## Maximum atomic spin moment and degree of spin polarisation near the Fermi level of crystals that contain copper

For 9 crystals that contain copper, we calculated the maximum atomic spin moment and degree of spin polarisation near the Fermi level with optB88-vdW as implemented in SIESTA 5.4.2. The crystal structures had been relaxed beforehand with a different method, PBE. The mean atomic mass follows from the formula alone and does not come from the calculations.

```
crystal           max. spin moment of an atom (μB)  degree of spin polarisation (%)  mean atomic mass (u)
FeCu4 (R-3m)                                 2.518                             37.0                 62.01
MnAl2Cu (P4/mmm)                             2.150                              3.9                 43.11
Co2CuAg (P-6m2)                              1.641                             70.4                 72.32
Co3Ni4Cu (P2/m)                              1.636                             73.6                 59.39
Co3Cu3Sn2 (R-3m)                             1.565                             61.6                 75.61
CoCu (R-3m)                                  1.541                             65.6                 61.24
Co2Cu3 (R-3m)                                1.523                             62.0                 61.70
CoCu (P4/nmm)                                1.510                             63.0                 61.24
NiCu (P4/nmm)                                0.396                             58.6                 61.12
```

The degree of spin polarisation near the Fermi level is highest for Co3Ni4Cu and lowest for MnAl2Cu. In this table, the maximum atomic spin moment and the degree of spin polarisation near the Fermi level show no clear relation.